**Table of effective electron mass, density and formation energy for crystals that contain nitrogen**

This page collects the effective electron mass, density and formation energy of 9 crystals that contain nitrogen, as calculated with r2SCAN in VASP 6.6.1. Unlike the other columns, the mean atomic mass comes straight from the formula rather than from the calculations.

```
crystal	electron mass (mₑ)	density (g/cm³)	formation energy (eV/atom)	mean atomic mass (u)
ZnGa2SnN4 (Pm)	0.11	6.32	-0.349	47.45
ScGaIn4N6 (Cm)	0.17	6.21	-0.500	54.83
Li6I3N (P-3m1)	0.39	3.64	-1.060	43.63
Cd3WN4 (Pmn2_1)	0.74	7.75	-0.129	72.14
AlB4As4N (R3m)	0.43	4.83	-0.330	38.39
LiN3 (R-3m)	1.57	1.88	-0.218	12.24
Hf3Si3N8 (C2)	0.69	7.49	-1.452	52.27
Sc7InN8 (Cmmm)	0.28	4.84	-1.919	33.85
YSc2AlN4 (P4/mmm)	0.25	4.63	-1.818	32.73
```

Cd3WN4 has the highest density in the table, at 7.75 g/cm³, while LiN3 has the lowest density, at 1.88 g/cm³. On the whole, crystals with a higher density also have a higher mean atomic mass, though the trend is not strict. This does not hold for Sc7InN8 and Li6I3N. The density of Sc7InN8 is higher (4.84 g/cm³ against 3.64 g/cm³), but its mean atomic mass of 33.85 u is lower than the 43.63 u of Li6I3N. Although the atoms of Li6I3N are heavier, it is the less dense of the two because they take up more room (19.9 Å³ per atom against 11.6 Å³ for Sc7InN8).